Quantum ESPRESSO calculations with PBE+D3 gave the effective electron mass, density and mean nearest-neighbour distance of the 7 crystals of four elements tabulated below. Mean atomic mass is derived from composition and is not a calculated result.

\begin{tabular}{lrrrr}
\hline
crystal & electron mass (mₑ) & density (g/cm³) & mean nearest-neighbour distance (Å) & mean atomic mass (u) \\
\hline
Cs2Sn2Br3Cl3 (P-4m2) & 0.153 & 3.7 & 3.0790 & 85 \\
MgZnCdTe3 (P3m1) & 0.107 & 5.0 & 2.7270 & 97 \\
MgZnCdS3 (P3m1) & 0.190 & 3.7 & 2.4064 & 50 \\
Al3GaIn2N6 (P31m) & 0.183 & 5.2 & 1.9437 & 39 \\
Mg4SiSnO8 (F-43m) & 0.333 & 4.2 & 1.8815 & 27 \\
K2CaC2O6 (R-3m) & 0.681 & 2.6 & 1.6724 & 22 \\
CaCdC2O6 (R-3) & 0.855 & 3.7 & 1.5062 & 27 \\
\hline
\end{tabular}

Crystals with a larger effective electron mass mostly have a smaller mean nearest-neighbour distance. Against this, Cs2Sn2Br3Cl3 has a larger effective electron mass than MgZnCdTe3 (0.153 mₑ against 0.107 mₑ) but a larger mean nearest-neighbour distance (3.0790 Å against 2.7270 Å). The effective electron mass averages 0.623 mₑ among the 3 crystals that contain oxygen and 0.158 mₑ among the others.